Crystals that contain phosphorus: calculated shear modulus and isotopically pure lattice thermal conductivity at 300 K

The shear modulus and isotopically pure lattice thermal conductivity at 300 K reported here for 7 crystals that contain phosphorus are calculated values. I obtained them with PET-OMat-S, as implemented in UPET, and list them in the table.

| crystal | structure | shear modulus (GPa) | lattice thermal conductivity at 300 K, single isotopes (W/(m K)) |
|---|---|---|---|
| In3SbP2 | I-4m2 | 24.0 | 10.9 |
| AlIn2Sb2P | I-4m2 | 24.3 | 14.5 |
| Al2In2BiP3 | Amm2 | 29.6 | 8.1 |
| Ga7Sb2As2P3 | R3m | 35.9 | 11.6 |
| Al3GaIn2P6 | P3m1 | 39.8 | 28.5 |
| B4P3N | P-43m | 176.5 | 117.7 |
| B3PN2 | I-4m2 | 206.6 | 166.1 |

On the whole, the shear modulus rises with the isotopically pure lattice thermal conductivity at 300 K: where the isotopically pure lattice thermal conductivity at 300 K is higher, the shear modulus is mostly higher too. An exception is In3SbP2: its isotopically pure lattice thermal conductivity at 300 K of 10.9 W/(m K) is higher than that of Al2In2BiP3 (8.1 W/(m K)), but its shear modulus is lower, 24.0 GPa compared with 29.6 GPa. The mean shear modulus is 29.4 GPa among the 4 crystals that contain indium and 139.7 GPa among those that do not. Of the crystals in the table, B3PN2 has the highest shear modulus, 206.6 GPa, and In3SbP2 has the lowest, 24.0 GPa.